For 8 crystals of space group F-43m, the volume per atom and density were computed with PBE using the unnamed plane-wave code, and the results are collected in the following table.

| crystal | volume per atom (Å³) | density (g/cm³) |
|---|---|---|
| Al4Pt | 18.88 | 5.3 |
| Al5As | 32.19 | 1.8 |
| Ca4AlO | 31.24 | 1.8 |
| SrAl4Bi | 23.01 | 4.9 |
| NiCuF4 | 11.08 | 5.0 |
| Zn2Se | 20.73 | 5.6 |
| PtBH4 | 7.64 | 7.6 |
| Si2C | 17.78 | 2.1 |

Of the crystals listed, Al5As has the largest volume per atom, 32.19 Å³, and PtBH4 has the smallest volume per atom, 7.64 Å³. When the crystals are compared in pairs, the one with the larger volume per atom usually has the lower density. Compare Zn2Se and NiCuF4: the volume per atom is larger for Zn2Se (20.73 Å³ against 11.08 Å³), whereas the density of Zn2Se is higher (5.6 g/cm³ against 5.0 g/cm³). This does not follow the tendency. A larger volume per atom is found for Zn2Se than for NiCuF4, yet Zn2Se has the higher density. The cause is the mean atomic mass, which is 69.9 u for Zn2Se and 33.0 u for NiCuF4. Averaged over the 4 crystals that contain aluminium, the volume per atom is 26.33 Å³. For the remaining crystals the mean is 14.31 Å³.